Below are the minimum direct gaps of 14 crystals of two elements. They come from HSE06@PBE calculations in GPAW 26.7.0. The structures come from an earlier relaxation with r2SCAN. The mean atomic mass comes from the chemical formula, not from the calculations.

| crystal | minimum direct gap (eV) | mean atomic mass (u) |
|---|---|---|
| CaCl2 (fluorite) | 6.4 | 37 |
| PbF2 (Pnma) | 5.8 | 82 |
| HfO2 (fluorite) | 5.6 | 70 |
| KN3 (P4/mmm) | 4.8 | 20 |
| LaI3 (P6_3/m) | 4.2 | 130 |
| SnO2 (Fddd) | 3.7 | 50 |
| MgSe (zinc blende) | 3.6 | 52 |
| WO3 (ReO3 type) | 3.2 | 58 |
| Au2O3 (Fdd2) | 2.8 | 88 |
| Au2S (Pn-3m) | 2.7 | 142 |
| MgTe (P6_422) | 2.5 | 76 |
| RuP2 (Pnnm) | 1.7 | 54 |
| In2O3 (Pnma) | 1.5 | 56 |
| CdS (NiAs type) | 1.5 | 72 |

Here, knowing the minimum direct gap says little about the mean atomic mass.